### Calculation record: change in volume per atom and substitution energy of tin-doped crystals

For 10 tin-doped crystals, the change in volume per atom and substitution energy were calculated with PBEsol, using VASP 6.6.1, and are listed below.

| crystal | crystal structure | defect | change in volume (%) | substitution energy (eV) |
|---|---|---|---|---|
| Tl | hcp | Sn-doped, cell of 36 atoms | -0.3 | -0.01 |
| Nb6BiSb | Pm-3 | Sn-doped, cell of 32 atoms | 0.2 | 0.41 |
| GaInS3 | R32 | Sn-doped, cell of 30 atoms | 0.9 | 0.79 |
| AlInSbP | R3m | Sn-doped, cell of 28 atoms | 1.6 | 0.47 |
| RuAs2 | Pnnm | Sn-doped, cell of 24 atoms | 1.8 | 1.19 |
| Zn3P2 | Ia-3 | Sn-doped, cell of 40 atoms | 1.8 | 1.56 |
| Al2Fe | I4/mmm | Sn-doped, cell of 27 atoms | 2.4 | 1.50 |
| Al2Cu | Immm | Sn-doped, cell of 27 atoms | 2.6 | 0.85 |
| MgZnO2 | Pm | Sn-doped, cell of 24 atoms | 4.1 | 3.92 |
| MgO | rock salt | Sn-doped, cell of 32 atoms | 5.8 | 6.06 |

The substitution energy is highest for Sn-doped MgO, at 6.06 eV, and lowest for Sn-doped Tl, at -0.01 eV. As a tendency, the crystals with the higher substitution energies also have the larger changes in volume per atom. The tendency does not hold for Sn-doped Zn3P2 compared with Sn-doped Al2Cu. Although the substitution energy of Sn-doped Zn3P2 is higher, at 1.56 eV against 0.85 eV, its change in volume per atom of 1.8 % is smaller than the 2.6 % of Sn-doped Al2Cu. The energies listed are for neutral defects, taking the pure elements as the source and sink of atoms.